The table lists defect formation energy, maximum shift of a host atom and maximum gap near the Fermi level for 9 tellurium vacancies in crystals that contain tellurium. I calculated every value with rev-vdW-DF2, running VASP.

<table>
<tr><th>crystal</th><th>crystal structure</th><th>defect</th><th>defect formation energy (eV)</th><th>max. shift of a host atom (Å)</th><th>max. gap near the Fermi level (eV)</th></tr>
<tr><td>Ge2BiSb3Te8</td><td>Pm</td><td>Te vacancy (site 6 of 8), cell of 27 atoms</td><td>1.498</td><td>0.4</td><td>0.2</td></tr>
<tr><td>Ge2Sb2Te5</td><td>P-3m1</td><td>Te vacancy (next to 3 Ge and 3 Sb), cell of 35 atoms</td><td>1.984</td><td>0.2</td><td>0.3</td></tr>
<tr><td>GeSnTeS</td><td>R3m</td><td>Te vacancy, cell of 27 atoms</td><td>2.037</td><td>0.6</td><td>0.4</td></tr>
<tr><td>WMoTeSe3</td><td>P3m1</td><td>Te vacancy, cell of 23 atoms</td><td>2.044</td><td>0.2</td><td>0.5</td></tr>
<tr><td>MoTeSe</td><td>P-6m2</td><td>Te vacancy, cell of 23 atoms</td><td>2.296</td><td>0.1</td><td>0.2</td></tr>
<tr><td>W2TeSe3</td><td>C2/m</td><td>Te vacancy, cell of 23 atoms</td><td>2.406</td><td>0.2</td><td>0.5</td></tr>
<tr><td>Sc2Ge2Te5</td><td>P-3m1</td><td>Te vacancy (next to 3 Ge and 3 Sc), cell of 35 atoms</td><td>2.489</td><td>0.6</td><td>0.3</td></tr>
<tr><td>WMoTe4</td><td>P-6m2</td><td>Te vacancy (next to 3 W), cell of 23 atoms</td><td>2.825</td><td>0.2</td><td>0.2</td></tr>
<tr><td>WTe2</td><td>P6_3/mmc</td><td>Te vacancy, cell of 23 atoms</td><td>2.836</td><td>0.2</td><td>0.2</td></tr>
</table>

I can't see any clear relation between the maximum shift of a host atom and the defect formation energy in this table. Averaged over the 4 crystals that contain germanium, the defect formation energy comes to 2.002 eV. For the rest it is 2.481 eV.

All defects here are neutral. Their energies refer to atoms exchanged with the pure elements.